# A comparison of electronic permittivity, volume per atom and Debye temperature for crystals of space group Pm-3m

Using PBEsol in VASP, the electronic permittivity, volume per atom and Debye temperature were calculated for 12 crystals of space group Pm-3m, and these values make up the table below.

<table>
<tr><th>crystal</th><th>electronic relative permittivity</th><th>volume per atom (Å³)</th><th>elastic Debye temperature (K)</th></tr>
<tr><td>NaLi3Cl4</td><td>2.90</td><td>17.91</td><td>391</td></tr>
<tr><td>Li3AgCl4</td><td>3.66</td><td>18.02</td><td>296</td></tr>
<tr><td>K4H3F</td><td>2.61</td><td>20.78</td><td>321</td></tr>
<tr><td>Li4IBr3</td><td>3.75</td><td>21.44</td><td>254</td></tr>
<tr><td>K4Cl3F</td><td>2.28</td><td>28.28</td><td>250</td></tr>
<tr><td>Sr4TeS3</td><td>5.25</td><td>29.30</td><td>290</td></tr>
<tr><td>Ba3SrCl8</td><td>3.04</td><td>30.46</td><td>208</td></tr>
<tr><td>Cs4ClF3</td><td>2.39</td><td>31.26</td><td>155</td></tr>
<tr><td>K4HBr3</td><td>2.66</td><td>33.48</td><td>190</td></tr>
<tr><td>Rb3KCl4</td><td>2.39</td><td>34.02</td><td>185</td></tr>
<tr><td>K4Br3Cl</td><td>2.56</td><td>34.13</td><td>185</td></tr>
<tr><td>Cs4Cl3F</td><td>2.45</td><td>38.39</td><td>141</td></tr>
</table>

In most cases, the crystals with a larger volume per atom are the ones whose Debye temperature is lower, so the two properties tend to change in opposite directions. An example that breaks the trend is Rb3KCl4, whose volume per atom of 34.02 Å³ is larger than the 31.26 Å³ of Cs4ClF3, but whose Debye temperature of 185 K is higher than the 155 K of Cs4ClF3. The 3 crystals that contain lithium have a mean Debye temperature of 314 K, compared with 214 K for the rest.